With PET-OMat-S in UPET, the maximum zone-centre phonon frequency without LO shift, minimum optical phonon frequency and density were calculated for 7 crystals of space group I4/mmm, and the table collects the results.

| crystal | max. phonon at Γ, no LO shift (cm⁻¹) | min. optical phonon at Γ (cm⁻¹) | density (g/cm³) |
|---|---|---|---|
| TaNi2 | 248 | 166 | 12.517 |
| Ti3NbN4 | 573 | 66 | 6.065 |
| InPd4Sn2Sb | 157 | −96 | 8.858 |
| Ni2W | 261 | 167 | 13.353 |
| Ga4Ni | 228 | 68 | 6.432 |
| Co6W | 245 | 88 | 10.979 |
| TaNiGe2 | 201 | −129 | 10.600 |

The minimum optical phonon frequency of Ni2W, 167 cm⁻¹, is the highest in the table, and that of TaNiGe2, −129 cm⁻¹, is the lowest. As a tendency, crystals whose minimum optical phonon frequency is higher also have a higher density. A counterexample is Ti3NbN4, whose minimum optical phonon frequency of 66 cm⁻¹ is higher than the −129 cm⁻¹ of TaNiGe2, while its density, 6.065 g/cm³, is lower than the 10.600 g/cm³ found for TaNiGe2. In the table below, negative frequencies denote imaginary modes, which show that the structure is not stable in this form.